Density and shear modulus in a set of crystals that contain caesium

Using MACE-MPA-0 in MACE 0.3.16, the density and shear modulus were calculated for 12 crystals that contain caesium, and these values make up the table below. Whether all of these crystals can be made is not something these calculations can show, and some of them are purely hypothetical.

```json
[
  {"crystal": "CsAu3Se2", "structure": "P-3m1", "density (g/cm³)": 7.19, "shear modulus (GPa)": 3.06},
  {"crystal": "CsLiBi2O6", "structure": "R3", "density (g/cm³)": 6.92, "shear modulus (GPa)": 35.55},
  {"crystal": "CsKFe4As4", "structure": "Cmmm", "density (g/cm³)": 5.49, "shear modulus (GPa)": 27.40},
  {"crystal": "CsAgO", "structure": "Cmcm", "density (g/cm³)": 4.63, "shear modulus (GPa)": 7.44},
  {"crystal": "Cs2IBr", "structure": "P4/mmm", "density (g/cm³)": 4.23, "shear modulus (GPa)": 5.39},
  {"crystal": "Cs4TeSe5", "structure": "Cm", "density (g/cm³)": 4.18, "shear modulus (GPa)": 5.57},
  {"crystal": "Cs2LiGaI6", "structure": "P4/mmm", "density (g/cm³)": 4.18, "shear modulus (GPa)": 4.39},
  {"crystal": "Cs2Na2Sb2O5", "structure": "Cm", "density (g/cm³)": 3.73, "shear modulus (GPa)": 5.87},
  {"crystal": "Cs2ScInH6", "structure": "Fm-3m", "density (g/cm³)": 3.73, "shear modulus (GPa)": 19.34},
  {"crystal": "CsRbI2", "structure": "R-3m", "density (g/cm³)": 3.55, "shear modulus (GPa)": 5.03},
  {"crystal": "Cs2GaAgCl6", "structure": "P-3m1", "density (g/cm³)": 3.39, "shear modulus (GPa)": 3.99},
  {"crystal": "Cs2Sr2Br3Cl3", "structure": "P-4m2", "density (g/cm³)": 3.23, "shear modulus (GPa)": 9.05}
]
```

The density ranges from 3.23 g/cm³ for Cs2Sr2Br3Cl3, which has the lowest density, up to 7.19 g/cm³ for CsAu3Se2, which has the highest density. There is no clear link between the shear modulus and the density in the data collected here.